### Density, volume per atom and static permittivity for a set of crystals of three elements

Table contents: density, volume per atom and static permittivity of 20 crystals of three elements, from PBEsol calculations performed with the unnamed code.

```
crystal	structure	density (g/cm³)	volume per atom (Å³)	static relative permittivity
Si3GeO8	P1	2.24	17.632	3.7
RbBF4	Cmcm	2.63	18.147	4.3
Na2ClF	R-3m	2.46	16.942	6.8
MgZn3F8	Immm	4.50	11.454	7.4
MgCdS2	P3m1	3.53	23.631	8.0
AlAgS2	I-42d	3.99	20.683	8.3
Al2GaN3	P6_3mc	4.26	10.771	9.2
Al3InN4	Cm	4.49	11.632	9.7
CsRb3H4	Pm-3m	2.98	27.407	9.7
ScI3O9	P6_3	4.76	15.288	10.0
MgZn2Te3	Imm2	5.02	29.663	10.2
CsRbH2	P4/mmm	3.20	28.614	10.8
Al7GaAs8	P-4m2	3.90	22.823	12.0
RbLaS2	R-3m	4.03	29.735	12.6
BaTiO3	R-3	5.52	14.041	17.5
SrCa3O4	Pm-3m	3.91	14.449	21.2
LaY3O6	Cm	5.97	13.945	22.2
ScTaO4	Cmc2_1	6.36	12.611	25.2
ScInN2	R-3m	6.58	11.843	42.9
HfTiO4	Cm	6.09	13.194	49.5
```

The static permittivity of HfTiO4, 49.5, is the maximum of the set. The minimum, 3.7, belongs to Si3GeO8. Crystals with a higher static permittivity tend to have a higher density. CsRbH2 deviates from this trend: its static permittivity (10.8) exceeds that of MgZn3F8 (7.4), yet its density (3.20 g/cm³) is lower than that of MgZn3F8 (4.50 g/cm³).